For 13 crystals that contain tantalum, the table gives minimum direct gaps as calculated with r2SCAN in VASP 6.6.1. All structures come from an earlier relaxation with PBE, a different method. Only the formula is needed for the mean atomic mass, so this column is not a calculated result.

| crystal | structure | minimum direct gap (eV) | mean atomic mass (u) |
|---|---|---|---|
| Li2TaOF5 | P3_1 | 5.3 | 34.0 |
| TaNbAl2O8 | Cm | 3.5 | 38.0 |
| Na2TaNbO6 | Pmm2 | 2.6 | 41.6 |
| KLiTaNbO6 | R3 | 3.1 | 41.6 |
| ScTaO4 | Cmc2_1 | 3.9 | 48.3 |
| TaSbO5 | P2/m | 1.7 | 54.7 |
| YTaO4 | P2/c | 4.9 | 55.6 |
| LaZrTaO6 | P312 | 4.7 | 56.3 |
| TaNbAg2O6 | R3 | 2.4 | 58.6 |
| TaNbAg2O6 | C2 | 1.8 | 58.6 |
| Ba2ScTaO6 | Amm2 | 2.1 | 59.7 |
| Ta2Pb2O7 | Fd-3m | 1.9 | 80.8 |
| TaBiSe4 | C2/c | 1.0 | 117.6 |

A tendency is clear: where the mean atomic mass is higher, the minimum direct gap is mostly smaller. Against the trend, the minimum direct gap of LaZrTaO6 (4.7 eV) is larger than that of Na2TaNbO6 (2.6 eV), even though the mean atomic mass of LaZrTaO6 is higher, 56.3 u against 41.6 u. For TaSbO5 and YTaO4, similar values of mean atomic mass, 54.7 u and 55.6 u, come with distinct values of minimum direct gap, 1.7 eV and 4.9 eV.